Calculated values of the mean nearest-neighbour distance and density of states near the Fermi level are given below for 8 crystals of space group P4/mmm. They were obtained with r2SCAN+SOC, using the unnamed plane-wave code. Unlike the other quantities, the mean atomic mass follows from the formula and is not a calculated result.

| crystal | mean nearest-neighbour distance (Å) | DOS within 0.2 eV of the Fermi level (states/eV per atom) | mean atomic mass (u) |
|---|---|---|---|
| BaNaTi2O6 | 2.13 | 0.50 | 35.2 |
| BaNaNb2O6 | 2.18 | 0.18 | 44.2 |
| PdMoSi2 | 2.59 | 0.51 | 64.6 |
| PdIrSi2 | 2.60 | 0.63 | 88.7 |
| Ta3In | 2.87 | 0.56 | 164.4 |
| Y3Zn2Cu | 3.04 | 0.76 | 76.8 |
| Y3Zn2Au | 3.07 | 0.67 | 99.1 |
| Y3Zn2Ag | 3.09 | 0.77 | 84.2 |

The density of states near the Fermi level tends to be higher where the mean nearest-neighbour distance is larger. An exception is provided by BaNaNb2O6 and BaNaTi2O6. The mean nearest-neighbour distance is larger for BaNaNb2O6, at 2.18 Å compared with 2.13 Å, yet the density of states near the Fermi level of BaNaNb2O6 is lower, at 0.18 states/eV per atom compared with 0.50 states/eV per atom. When one element is exchanged for its heavier homologue down the group, as in Y3Zn2Cu 3.04 Å, Y3Zn2Ag 3.09 Å, Y3Zn2Au 3.07 Å, the mean nearest-neighbour distance does not change in a single direction.